The density and Drude plasma energy of crystals of space group Amm2

What follows is a table of 8 crystals of space group Amm2 together with their density and Drude plasma energy. The values are not measured but calculated, using PBEsol as implemented in the unnamed code.

```
crystal,density (g/cm³),Drude plasma energy (eV)
TiNbSi4,4.909,3.9
V2Si3Ge,5.535,4.7
Al3NiCuPt,8.309,6.5
TiTaNbN3,9.789,3.3
Hf2TiMoN2,10.873,3.5
ZrTiW2N2,11.451,4.2
ZrVW2N2,11.887,3.6
Ta2WN3,15.605,4.3
```

The highest density in the table belongs to Ta2WN3 and the lowest to TiNbSi4, the two values being 15.605 g/cm³ and 4.909 g/cm³. If one sets the Drude plasma energy against the density, no consistent pattern emerges for these crystals. A mean density of 11.921 g/cm³ is found for the 5 crystals that contain nitrogen, and of 6.251 g/cm³ for the rest.